**Electron affinity, band gap and ionisation energy of films that contain oxygen**

The electron affinity, band gap and ionisation energy given below for 13 films that contain oxygen come from calculations with HSE06 in VASP. The crystal structures had been relaxed beforehand with PBE.

```
crystal,crystal structure,film,electron affinity (eV),band gap (eV),ionisation energy (eV)
HfO2(101),P4_2/nmc,11.9 Å,2.01,5.86,7.87
AlPO4(001),P2_1,9.0 Å,3.63,5.45,9.08
KCaCO3F(11-20),P-6m2,5.2 Å,1.47,5.39,6.87
TiO2(100),C2/m,11.7 Å,4.23,4.32,8.56
HfTiO4(100),P2_1,4.9 Å,4.22,4.20,8.42
AlGa3O6(100),–,"12 Å, Al at the surface",3.87,4.09,7.96
LaLuO3(11-20),P3m1,7.5 Å,1.20,3.92,5.11
BiVO4(110),I4_1/amd,10.5 Å,4.80,3.89,8.69
SrCeO3(11-20),P3m1,5.8 Å,1.48,3.61,5.10
Mg2ZnCdO4(010),Cm,6.7 Å,3.56,3.21,6.77
La2TeO2(101),I4/mmm,3.9 Å,1.25,2.60,3.85
Cs2O(11-20),R-3m,6.4 Å,1.42,1.43,2.85
CdO(110),zinc blende,14.6 Å,5.19,1.35,6.55
```

There is a general tendency for the ionisation energy to be higher where the band gap is larger. A counterexample is KCaCO3F(11-20), whose band gap (5.39 eV) is larger than that of BiVO4(110) (3.89 eV) but whose ionisation energy (6.87 eV) is lower than the value for BiVO4(110) (8.69 eV). The same holds for HfO2(101) relative to TiO2(100), where the band gap is larger for HfO2(101) (5.86 eV versus 4.32 eV) while the ionisation energy is lower for HfO2(101), at 7.87 eV against 8.56 eV.